**Table of band gaps for crystals of four elements**

Here we compare 9 crystals of four elements. We calculate their band gaps with r2SCANh, using VASP. All structures here are relaxed beforehand with PBEsol. The column of mean atomic mass needs no calculation. We read it off the formula.

| crystal | mean atomic mass (u) | band gap (eV) |
|---|---|---|
| ScInSi2O7 (C2/c) | 29.81 | 5.2 |
| TiAg4Se2S2 (Fmm2) | 77.93 | 2.1 |
| BaCaLi2Bi2 (P-3m1) | 101.54 | 0.9 |
| Sr2BBrN2 (R-3m) | 48.99 | 3.6 |
| ScAl2In3N6 (P31m) | 43.95 | 2.4 |
| BaSrTi2O6 (Imm2) | 41.67 | 3.2 |
| SrTi2PbO6 (Imm2) | 48.65 | 3.2 |
| ScCuTeS (Pmm2) | 67.04 | 0.3 |
| ScAl2InO6 (Cm) | 30.97 | 5.1 |

We find the largest band gap for ScInSi2O7, at 5.2 eV, and the smallest band gap for ScCuTeS, at 0.3 eV. Where the mean atomic mass is higher, the band gap tends to be smaller. Compare Sr2BBrN2 and ScAl2In3N6. The mean atomic mass of Sr2BBrN2 is higher, 48.99 u against 43.95 u, but its band gap is larger: 3.6 eV against 2.4 eV.